## Table of Poisson's ratio and Young's modulus for crystals of space group P3m1

The table below lists the Poisson's ratio and Young's modulus of 10 crystals of space group P3m1, calculated with PET-OMat-S in UPET 0.3.1. The column with the mean atomic mass is derived from the formula, not from the calculated results.

| crystal | mean atomic mass (u) | Poisson's ratio | Young's modulus (GPa) |
|---|---|---|---|
| Si12SnC3 | 30.7 | 0.24 | 139.38 |
| Li4Se3S | 37.1 | 0.31 | 36.55 |
| NbWSi2C4 | 47.6 | 0.32 | 219.45 |
| ZrNb2CN2 | 52.8 | 0.28 | 342.79 |
| Si3GeSn2 | 65.7 | 0.32 | 58.31 |
| AlCoAg2 | 75.4 | 0.35 | 95.30 |
| CdGeSbN | 80.2 | 0.33 | 56.61 |
| AlGaBiSb | 106.9 | 0.26 | 58.91 |
| In2Ni2Au | 108.8 | 0.36 | 88.74 |
| HfWSi | 130.1 | 0.35 | 134.23 |

The highest Young's modulus in the table is found for ZrNb2CN2 (342.79 GPa), and the lowest Young's modulus for Li4Se3S (36.55 GPa). Within this table, Young's modulus cannot be predicted from mean atomic mass in any evident way. Of the crystals listed, 3 contain carbon. Their mean Young's modulus is 233.87 GPa, against 75.52 GPa for the remainder.